**Calculated outward shift of the neighbours and defect formation energy of point defects in crystals that contain gallium**

The data cover 12 point defects in crystals that contain gallium. Their outward shift of the neighbours and defect formation energy were computed in VASP 6.6.1 at the r2SCAN level.

| crystal | crystal structure | defect | mean outward shift of neighbours (Å) | defect formation energy (eV) |
|---|---|---|---|---|
| AlGa4In3N8 | Pm | Al-on-Ga antisite (site 2 of 4), cell of 32 atoms | −0.052 | −1.778 |
| Ga3In2N5 | R3m | Ga-on-In antisite (site 2 of 2), cell of 30 atoms | −0.156 | −1.449 |
| AlGa2InSb4 | R3m | Al-on-Ga antisite (site 1 of 2), cell of 32 atoms | 0.008 | −0.055 |
| AlGaCu | half-Heusler | Cu vacancy, cell of 23 atoms | −0.067 | 1.267 |
| GaIn5As5P | P3m1 | As-on-In antisite (site 5 of 5), cell of 36 atoms | −0.014 | 2.064 |
| Al3Ga5As8 | P3m1 | As-on-Ga antisite (site 2 of 5), cell of 48 atoms | 0.144 | 2.309 |
| GaBP2 | P3m1 | P-on-Ga antisite (site 1 of 2), cell of 32 atoms | 0.055 | 2.364 |
| GaInSeS | – | Ga vacancy, sheet, cell of 35 atoms | −0.571 | 2.719 |
| AlGa2SbAs2 | Imm2 | Al vacancy, cell of 29 atoms | −0.290 | 2.757 |
| LiGaSiO4 | C2/m | O vacancy (4-fold site), cell of 27 atoms | −0.157 | 5.667 |
| MgScGaO4 | Imma | O vacancy (next to 2 Ga, 1 Mg and 1 Sc), cell of 27 atoms | −0.012 | 5.983 |
| ScGaN2 | Imma | Ga vacancy (site 1 of 2), cell of 31 atoms | 0.105 | 6.160 |

In this table, the defect formation energy does not follow the outward shift of the neighbours in any clear way. The largest outward shift of the neighbours in the table belongs to the As-on-Ga antisite in Al3Ga5As8, at 0.144 Å. The smallest belongs to the Ga vacancy in GaInSeS, at −0.571 Å. Each defect is neutral. Its energy is computed for atoms exchanged with the pure elements.